For 11 point defects in crystals that contain manganese, the maximum atomic spin moment and density of states near the Fermi level were calculated with r2SCAN, using VASP, and are given below.

| crystal | crystal structure | defect | max. spin moment of an atom (μB) | DOS within 0.4 eV of the Fermi level (states/eV per atom) |
|---|---|---|---|---|
| MnNi3 | Cu3Au type | Ti-doped, cell of 32 atoms | 3.66 | 0.62 |
| MnCo2Si | Heusler | As-doped, cell of 32 atoms | 3.24 | 0.29 |
| MnPtSn | half-Heusler | 25% Ir | 4.05 | 0.57 |
| MgMnMo2N4 | P-3m1 | 6.25% C | 4.24 | 0.17 |
| MnAl | P4/mmm | Cd-doped, cell of 32 atoms | 3.03 | 0.56 |
| Sr3MnN3 | P6_3/m | S-doped, cell of 28 atoms | 2.12 | 0.34 |
| MnSi | P2_13 | Si-on-Mn antisite, cell of 32 atoms | 2.23 | 0.47 |
| MnAl4Ni3 | P4/mmm | 25% Ge | 3.13 | 0.42 |
| Mn2ZnO6 | P-31m | Mn vacancy, cell of 26 atoms | 2.59 | 0.32 |
| MnPt8 | I4/mmm | Mn-on-Pt antisite (next to 1 Mn and 11 Pt), cell of 27 atoms | 4.05 | 0.97 |
| MnRu2Sb | Heusler | Sc-doped, cell of 32 atoms | 3.81 | 0.47 |

The highest density of states near the Fermi level in the table, 0.97 states/eV per atom, was found for the Mn-on-Pt antisite in MnPt8. The lowest, 0.17 states/eV per atom, was found for MgMnMo2N4 with 6.25% C. The densities of states near the Fermi level did not follow the maximum atomic spin moments in any clear way.